**Computed density, Poisson's ratio, volume per atom and elastic constant C12 of crystals of four elements**

The following table gives the density, Poisson's ratio, volume per atom and elastic constant C12 of 17 crystals of four elements. The values are results of PET-MAD-S 1.6 calculations carried out in UPET.

| crystal | structure | density (g/cm³) | Poisson's ratio | volume per atom (Å³) | C12 (GPa) |
|---|---|---|---|---|---|
| Cs2ScAgCl6 | P4/mmm | 3.536 | 0.26 | 29.650 | 18.47 |
| AlB4As2P3 | R3m | 3.713 | 0.18 | 13.996 | 42.63 |
| Mg5HgTe3S3 | P3m1 | 3.898 | 0.33 | 28.437 | 33.14 |
| Ti3VAl2N2 | P3m1 | 4.514 | 0.18 | 12.716 | 39.17 |
| GaIn5SbP5 | P3m1 | 4.872 | 0.30 | 26.143 | 44.87 |
| Cu2HgSiS4 | I-42m | 5.231 | 0.33 | 19.204 | 67.33 |
| AlInSbN | R3m | 5.343 | 0.33 | 21.567 | 46.22 |
| Ti2VCN2 | I4/mmm | 5.485 | 0.25 | 9.420 | 209.60 |
| NaLuSeS | I4_1md | 5.725 | 0.21 | 22.405 | 22.48 |
| ZnSnTeSe | P4/mmm | 6.370 | 0.26 | 25.460 | 46.54 |
| HfGe2SnO8 | I-4 | 7.640 | 0.33 | 10.332 | 186.36 |
| La2Ga4Pd3Ir | P4mm | 9.139 | 0.43 | 19.409 | 64.10 |
| TiCuAgRu | I-4m2 | 9.236 | 0.37 | 14.399 | 213.86 |
| Hf2NbMoN4 | P-6m2 | 11.531 | 0.22 | 10.834 | 162.60 |
| TaNbRuC | P-6m2 | 11.619 | 0.35 | 13.825 | 122.21 |
| TaNbWC3 | I4mm | 12.513 | 0.30 | 10.920 | 277.78 |
| HfTa2CN2 | P3m1 | 14.300 | 0.28 | 11.233 | 139.50 |

The density and the elastic constant C12 broadly go together: crystals whose density is higher mostly have a higher elastic constant C12. An exception is NaLuSeS: its density is higher than that of GaIn5SbP5 (5.725 g/cm³ against 4.872 g/cm³), yet its elastic constant C12 is lower (22.48 GPa against 44.87 GPa). The same holds for La2Ga4Pd3Ir relative to Ti2VCN2. Its density is higher (9.139 g/cm³ against 5.485 g/cm³), while its elastic constant C12 is lower (64.10 GPa against 209.60 GPa). For the 4 crystals that contain carbon, the mean elastic constant C12 comes to 187.27 GPa. The remaining crystals average 75.98 GPa. No crystal in the table exceeds TaNbWC3 in elastic constant C12 (277.78 GPa), and none falls below Cs2ScAgCl6 (18.47 GPa).